## Table of lattice parameter a and effective hole mass for crystals of space group Cmmm

For 8 crystals of space group Cmmm, the table gives lattice parameter a and effective hole mass as calculated with vdW-DF-cx in SIESTA.

| crystal | a (Å) | hole mass (mₑ) |
|---|---|---|
| LiLa4CuO8 | 5.263 | 1.8 |
| HfSiO4 | 6.340 | 1.6 |
| LiLa4AgO8 | 5.402 | 1.5 |
| Cs5Br2Cl3 | 5.866 | 1.3 |
| LiLa4AuO8 | 5.409 | 1.2 |
| TaBiO4 | 7.247 | 0.4 |
| YSc6InN8 | 6.447 | 0.4 |
| NbBiO4 | 7.239 | 0.4 |

In the series LiLa4CuO8 1.8 mₑ, LiLa4AgO8 1.5 mₑ, LiLa4AuO8 1.2 mₑ, one element moves down its group and the effective hole mass falls at each step. The effective hole mass mostly falls as the lattice parameter a rises: a larger lattice parameter a tends to mean a smaller effective hole mass. One exception is HfSiO4. Its lattice parameter a is larger than that of LiLa4AuO8, 6.340 Å against 5.409 Å, but its effective hole mass is larger, 1.6 mₑ against 1.2 mₑ. The 3 crystals that contain lanthanum have a mean effective hole mass of 1.5 mₑ, the others one of 0.8 mₑ.